This memo covers 6 films that contain bismuth. For each one the table gives electron affinity, ionisation energy and band gap, as calculated with PBE+D3(BJ) in VASP. We did not relax the structures in this step. That had already been done with PBEsol.

```json
[
  {"crystal": "AgBiO2(010)", "crystal structure": "C2/m", "film": "8.8 Å", "electron affinity (eV)": 3.30, "ionisation energy (eV)": 4.54, "band gap (eV)": 1.24},
  {"crystal": "Al2BiAs(11-20)", "crystal structure": "R3m", "film": "4.2 Å", "electron affinity (eV)": 3.55, "ionisation energy (eV)": 5.05, "band gap (eV)": 1.50},
  {"crystal": "Bi2SO2(100)", "crystal structure": "I4/mmm", "film": "3.8 Å", "electron affinity (eV)": 3.24, "ionisation energy (eV)": 4.94, "band gap (eV)": 1.70},
  {"crystal": "Bi2O3(0001)", "crystal structure": "R-3c", "film": "9.2 Å", "electron affinity (eV)": 1.87, "ionisation energy (eV)": 3.93, "band gap (eV)": 2.05},
  {"crystal": "NaBiS2(11-20)", "crystal structure": "R-3m", "film": "4.0 Å", "electron affinity (eV)": 2.50, "ionisation energy (eV)": 4.83, "band gap (eV)": 2.33},
  {"crystal": "CdBiBrO2(010)", "crystal structure": "P2_1/m", "film": "6.3 Å", "electron affinity (eV)": 2.96, "ionisation energy (eV)": 5.91, "band gap (eV)": 2.94}
]
```

The largest band gap in the table belongs to CdBiBrO2(010), at 2.94 eV, and the smallest to AgBiO2(010), at 1.24 eV. Sorting by electron affinity mostly sorts by band gap in reverse: crystals with a larger electron affinity generally show a smaller band gap. CdBiBrO2(010) goes against this: its electron affinity is larger than that of Bi2O3(0001) (2.96 eV against 1.87 eV), yet its band gap is larger (2.94 eV against 2.05 eV).